For 8 crystals that contain mercury, the mean nearest-neighbour distance, formation energy and density were calculated with PET-OMat-S. The program used was UPET. The table below shows the results. The column with the mean atomic mass was not calculated. It is obtained from the formula of each crystal.

| crystal | structure | mean atomic mass (u) | mean nearest-neighbour distance (Å) | formation energy (eV/atom) | density (g/cm³) |
|---|---|---|---|---|---|
| Zn3Cd2HgS6 | P1 | 68 | 2.412 | -0.636 | 4.87 |
| NaHgBr2 | R-3m | 96 | 3.073 | -0.898 | 5.30 |
| Rb2HgPdI6 | I4/mmm | 124 | 2.994 | -0.863 | 4.71 |
| K2Hg3Ge2Te8 | C2 | 123 | 2.778 | -0.333 | 5.25 |
| HgZnTe2 | R3m | 130 | 2.733 | -0.296 | 6.53 |
| Cu2HgSiTe4 | I-42m | 108 | 2.620 | -0.118 | 6.25 |
| Cr12CdHgGe2 | Fm-3 | 68 | 2.220 | 0.260 | 8.68 |
| KHgBr3 | R-3c | 96 | 2.944 | -1.067 | 4.67 |

- Among these crystals, the density ranges from 4.67 g/cm³ for KHgBr3 to 8.68 g/cm³ for Cr12CdHgGe2.
- When the crystals are compared by formation energy, those with a higher formation energy mostly also have a higher density.
- Compare Zn3Cd2HgS6 and NaHgBr2. Zn3Cd2HgS6 has the higher formation energy, -0.636 eV/atom against -0.898 eV/atom. Its density, however, is lower: 4.87 g/cm³ against 5.30 g/cm³.